## Results for crystals of three elements, formation energies

Below you'll find formation energies of 14 crystals of three elements, as calculated with PBEsol in GPAW 26.7.0. Mean atomic mass in the table comes from the formula, not from the calculations.

```
crystal   structure  formation energy (eV/atom)  mean atomic mass (u)
Si3GeO8        Pmm2                     -2.4628                    24
Zr2NbO6      I4/mmm                     -3.1373                    41
ZrTiN2         C2/m                     -1.8814                    42
SiPbO4         Cmmm                     -1.6282                    50
Zn3SiS         P3m1                     -0.0652                    51
PSe2F          Amm2                     -0.4238                    52
Ni3SeS          R32                     -0.3809                    57
MgCd2S3       I-4m2                     -0.9013                    58
V2Te2S        P-6m2                     -0.4375                    78
In2Ni3Ag       I4mm                      0.0257                    86
NiPd2Sb4         Cm                     -0.2903                   108
HgPb2S3        Immm                     -0.3891                   119
In5AgAu4         Pm                     -0.1519                   147
Au2PdPt        P2/m                     -0.0054                   174
```

Crystals with a higher formation energy mostly have a higher mean atomic mass as well, though not in every case. Against the tendency, Zn3SiS and V2Te2S stand the other way round in mean atomic mass: Zn3SiS has the higher formation energy (-0.0652 eV/atom vs. -0.4375 eV/atom), but a mean atomic mass of 51 u, which is lower than 78 u. In2Ni3Ag has the highest formation energy here (0.0257 eV/atom), and Zr2NbO6 the lowest (-3.1373 eV/atom). For the 3 entries that contain oxygen, the mean formation energy comes to -2.4094 eV/atom. The remaining crystals average -0.4456 eV/atom.